### Table of maximum zone-centre phonon frequency without LO shift and density for crystals that contain ruthenium

MACE calculations with MACE-MPA-0 gave the maximum zone-centre phonon frequency without LO shift and density of the 9 crystals that contain ruthenium tabulated below.

```
crystal             max. phonon at Γ, no LO shift (cm⁻¹)  density (g/cm³)
Mn3RuO8 (Pm)                                      521.62             4.84
Co3PdRuSi10 (Imm2)                                374.44             5.26
CoRuSi4 (P4/mmm)                                  343.09             5.41
LaYRu4As4 (C2/m)                                  253.35             8.44
NbRu (WC type)                                     95.09            10.06
CoNiRu2 (P3m1)                                    252.70            10.51
Ga3Ru5 (Cmmm)                                     213.94            10.51
Ni8PtRu3 (C2/m)                                   232.75            10.95
CoRu7 (Cmmm)                                      221.05            11.24
```

Of these crystals, CoRu7 has the highest density, at 11.24 g/cm³, and Mn3RuO8 the lowest density, at 4.84 g/cm³. The maximum zone-centre phonon frequency without LO shift mostly falls as the density rises, being lower in crystals whose density is higher. Against this, Ni8PtRu3 has a higher density than NbRu (10.95 g/cm³ against 10.06 g/cm³) but a higher maximum zone-centre phonon frequency without LO shift (232.75 cm⁻¹ against 95.09 cm⁻¹).